For 20 crystals that contain silicon, the following table gives the elastic constant C12, volume per atom and shear modulus as calculated with PET-MAD-S 1.6+D3(BJ) in UPET 0.3.1. Calculations of this kind do not show whether all of these crystals can be made, and some of them exist only on paper.

| crystal | structure | C12 (GPa) | volume per atom (Å³) | shear modulus (GPa) |
|---|---|---|---|---|
| SiPbC2 | P3m1 | 79.95 | 14.07 | 84.0 |
| SnSiO4 | P-42_1m | 182.70 | 9.75 | 139.7 |
| Mg2Si | antifluorite | 27.68 | 20.76 | 51.4 |
| Si4GePbN8 | F-43m | 191.20 | 9.43 | 156.8 |
| SiGe5N8 | R-3m | 133.05 | 9.48 | 185.2 |
| ZrSiC2 | R3m | 76.07 | 13.26 | 60.0 |
| HfSiO4 | F-43m | 100.90 | 22.82 | 20.1 |
| V2MoSiO10 | P-4 | 1.93 | 12.15 | 39.9 |
| TiSiC2 | P6_3mc | 115.45 | 11.61 | 93.4 |
| ZrSiC2 | P6_3mc | 88.57 | 13.31 | 71.2 |
| ZnSiN2 | P3m1 | 126.57 | 10.31 | 105.8 |
| Si2Ge2SnC | P3m1 | 53.48 | 19.19 | 55.1 |
| HfSiC2 | P3m1 | 92.20 | 12.97 | 70.5 |
| Ru4Si3Ge | R3 | 116.54 | 13.16 | 73.5 |
| CdSiAs2 | I-42d | 51.32 | 23.56 | 34.2 |
| Si3Ge3N8 | R-3m | 129.60 | 8.90 | 212.8 |
| SiSnSe3S | P3m1 | 49.75 | 22.75 | 20.2 |
| Si3Ge3N8 | R3 | 156.06 | 10.28 | 133.4 |
| TiSi4GeN8 | F-43m | 185.31 | 8.86 | 179.4 |
| Si4GeC5 | I-4m2 | 17.19 | 10.55 | 173.2 |

In most cases, a crystal with a higher elastic constant C12 has a smaller volume per atom. An exception is HfSiO4: its elastic constant C12 of 100.90 GPa is higher than that of V2MoSiO10 (1.93 GPa), while its volume per atom of 22.82 Å³ is larger than that of V2MoSiO10 (12.15 Å³). The same happens for SiPbC2 and Si4GeC5. Here SiPbC2 has the higher elastic constant C12 of the two, 79.95 GPa against 17.19 GPa for Si4GeC5, and yet its volume per atom is larger, at 14.07 Å³ compared with 10.55 Å³. The elastic constant C12 ranges from 1.93 GPa for V2MoSiO10 to 191.20 GPa for Si4GePbN8.